What follows is a table of 16 point defects in crystals that contain hafnium with their distance to the site's neighbours and substitution energy, each value calculated with PET-OMAD-S in UPET.

\begin{tabular}{lrrrr}
\hline
crystal & crystal structure & defect & mean distance to neighbours (Å) & substitution energy (eV) \\
\hline
HfTaV4 & F-43m & Ti-doped, cell of 24 atoms & 2.99 & 0.4 \\
HfTiCN & I-4m2 & Mo-doped, cell of 32 atoms & 2.25 & 2.4 \\
Hf3TiN4 & R-3m & S-doped, cell of 32 atoms & 2.43 & 3.0 \\
Hf8C5 & R-3m & Zr-doped, cell of 26 atoms & 2.29 & 0.0 \\
Hf2Ti6CN7 & I4/mmm & Sn-doped, cell of 32 atoms & 2.20 & 6.2 \\
Zr2HfTaS8 & – & Y-doped, sheet, cell of 24 atoms & 2.67 & -0.5 \\
HfNbC2 & R-3m & Zr-doped, cell of 28 atoms & 2.29 & -0.6 \\
ZrHfN2 & R-3m & Pb-doped, cell of 28 atoms & 2.46 & 6.6 \\
HfPt3 & P6\_3/mmc & Nb-doped, cell of 32 atoms & 2.80 & 2.1 \\
HfWO4 & Cmmm & In-doped, cell of 24 atoms & 2.18 & -1.5 \\
ZrHfV4 & F-43m & W-doped, cell of 24 atoms & 2.96 & -0.1 \\
HfAl3 & I4/mmm & Ti-doped, cell of 32 atoms & 2.83 & 0.0 \\
Hf2SiAs3 & P-4m2 & Ge-doped, cell of 24 atoms & 2.67 & 0.3 \\
HfSiC2 & P6\_3mc & Al-doped, +0.8\% biaxial strain in the (0001) plane, cell of 32 atoms & 2.07 & 0.6 \\
HfTiSe4 & – & Zr-doped, sheet, cell of 36 atoms & 2.65 & 0.0 \\
HfSiO4 & Cmmm & Zr-doped, cell of 24 atoms & 2.06 & 0.4 \\
\hline
\end{tabular}

In this set of crystals, knowing the distance to the site's neighbours tells you little about the substitution energy. The 5 crystals that contain carbon have a mean distance to the site's neighbours of 2.22 Å, while the others average 2.61 Å.